Calculations with PBE+D3(BJ) in GPAW gave the volume per atom and formation energy for 16 crystals that contain tin, which are tabulated below.

| crystal | volume per atom (Å³) | formation energy (eV/atom) |
|---|---|---|
| AlSn (C2/m) | 22.228 | 0.1233 |
| InCuSn (I4mm) | 20.254 | 0.0878 |
| Sn2Te2SeS (P3m1) | 26.855 | -0.2385 |
| Re2Sn2SeS7 (P3m1) | 19.913 | -0.2513 |
| GeSnSe4 (P2/m) | 23.741 | -0.2527 |
| Re3SnSe4S4 (Pmm2) | 19.746 | -0.2685 |
| Pt2SnSe5S (Cm) | 21.260 | -0.3974 |
| HgSnS3 (R-3) | 22.640 | -0.4203 |
| PtSn2Se4S2 (Cm) | 22.784 | -0.4243 |
| NbSn3SeS7 (P3m1) | 21.167 | -0.4467 |
| Sn2SeS3 (P2/m) | 23.224 | -0.5043 |
| Zr2Sn3Se10 (C2/m) | 25.109 | -0.7124 |
| TiSn2S6 (P-3m1) | 21.079 | -0.8152 |
| Ta2SnS6 (C2/m) | 19.801 | -0.8941 |
| ZnSnO2 (I4mm) | 16.098 | -1.3188 |
| Zr2Hf2SnS10 (P-3m1) | 21.821 | -1.4678 |

The extremes of the volume per atom were 26.855 Å³ for Sn2Te2SeS and 16.098 Å³ for ZnSnO2. The values gave no indication of a clear link between the formation energy and the volume per atom.